**Computed values for crystals of the CsCl type: mean nearest-neighbour distance, density of states near the Fermi level and linear thermal expansion coefficient at 300 K**

The following table gives calculated values for 11 crystals of the CsCl type: the mean nearest-neighbour distance, density of states near the Fermi level and linear thermal expansion coefficient at 300 K, obtained with LDA in VASP 6.6.1. Of the listed quantities, the mean atomic mass is the one that does not depend on the calculations, since the formula determines it.

```
crystal  mean nearest-neighbour distance (Å)  DOS within 0.2 eV of the Fermi level (states/eV per atom)  mean atomic mass (u)  linear thermal expansion at 300 K (×10⁻⁶/K)
ZnCu                                    2.49                                                       0.24                 64.46                                           17
MgHg                                    2.94                                                       0.33                112.45                                           24
MgTl                                    3.09                                                       0.36                114.34                                           28
AlNi                                    2.46                                                       0.39                 42.84                                           11
CaTl                                    3.25                                                       0.46                122.23                                           19
YRh                                     2.90                                                       0.52                 95.91                                            9
InRh                                    2.74                                                       0.56                108.86                                           11
VMo                                     2.61                                                       0.62                 73.45                                            6
YTl                                     3.20                                                       0.66                146.64                                           15
AlRu                                    2.56                                                       0.77                 64.03                                            8
VCr                                     2.47                                                       0.81                 51.47                                            7
```

With 28 ×10⁻⁶/K, the linear thermal expansion coefficient at 300 K of MgTl is the largest in the table. The linear thermal expansion coefficient at 300 K of VMo, 6 ×10⁻⁶/K, is the smallest. There is a general trend in the table. When the density of states near the Fermi level is higher, the linear thermal expansion coefficient at 300 K is in most cases smaller. The trend does not hold for YTl and YRh. Although YTl has the higher density of states near the Fermi level, 0.66 states/eV per atom compared with 0.52 states/eV per atom, its linear thermal expansion coefficient at 300 K of 15 ×10⁻⁶/K is larger than that of YRh, 9 ×10⁻⁶/K. Another case is MgTl against ZnCu. With 0.36 states/eV per atom, MgTl has a higher density of states near the Fermi level than ZnCu, which has 0.24 states/eV per atom. Even so, the linear thermal expansion coefficient at 300 K of MgTl, 28 ×10⁻⁶/K, is larger than that of ZnCu, 17 ×10⁻⁶/K. If we take only the 3 crystals that contain thallium, the mean linear thermal expansion coefficient at 300 K is 21 ×10⁻⁶/K. The crystals outside this group give a mean of 12 ×10⁻⁶/K.